For 7 films that contain tin, we calculated the band gap and electron affinity with vdW-DF-cx, using VASP, and the results are collected in the table below. Before these calculations, the structures had been relaxed with PBEsol.

```
crystal          crystal structure             film  band gap (eV)  electron affinity (eV)
SiSn(100)                     Imm2  8.4 Å, H-capped           1.09                   3.546
SnPbSeS(11-20)                 R3m            8.4 Å           0.90                   3.659
PbSnS2(110)                 P4/mmm            8.8 Å           0.21                   3.665
GeSn(110)              zinc blende  8.7 Å, H-capped           0.68                   3.876
SnPb2TeSe2(100)               Imm2            8.7 Å           0.54                   4.000
SnSiO4(100)                P-42_1m            8.9 Å           2.01                   5.779
SnO2(001)                   rutile            4.8 Å           0.52                   5.804
```

The largest electron affinity in the table belongs to SnO2(001) (5.804 eV), and the smallest belongs to SiSn(100) (3.546 eV). Sorting the crystals by band gap brings no visible order to their electron affinity. The 3 crystals that contain lead have a mean electron affinity of 3.775 eV, while the others average 4.751 eV.